You'll find 12 crystals of space group Pm listed below together with their Young's modulus, formation energy and bulk modulus, each calculated with MACE-MPA-0 using MACE 0.3.16.

```
crystal        Young's modulus (GPa)  formation energy (eV/atom)  bulk modulus (GPa)
Zn2Al2GaInO8                  168.75                      −2.220               169.3
Ca4Se3SO12                     73.82                      −2.097                64.8
Ti4Ni2PdPtSi4                 215.72                      −0.880               166.8
NaLiMn2S4                      18.06                      −0.681                27.6
NbV2CN2                       212.31                      −0.586               269.7
LaLu2YB16                     302.91                      −0.572               187.8
Pd3RuSi2Ge2                   152.74                      −0.493               137.5
AlIn2P2N                       82.67                      −0.232                79.2
Mn2Rh2Bi3Sb                    87.27                      −0.132                75.7
CrFe3NiPt                     125.03                       0.027               154.7
FeCo2Ni2Ru                    233.47                       0.100               187.9
Si5Sn3                         71.43                       0.121                68.8
```

The Young's modulus ranges from 18.06 GPa for NaLiMn2S4 up to 302.91 GPa for LaLu2YB16. There is a general tendency for the Young's modulus to be higher where the bulk modulus is higher. Take NbV2CN2 and LaLu2YB16, which do not fit: the bulk modulus of NbV2CN2 is higher (269.7 GPa, against 187.8 GPa for LaLu2YB16), whilst its Young's modulus is lower (212.31 GPa, against 302.91 GPa).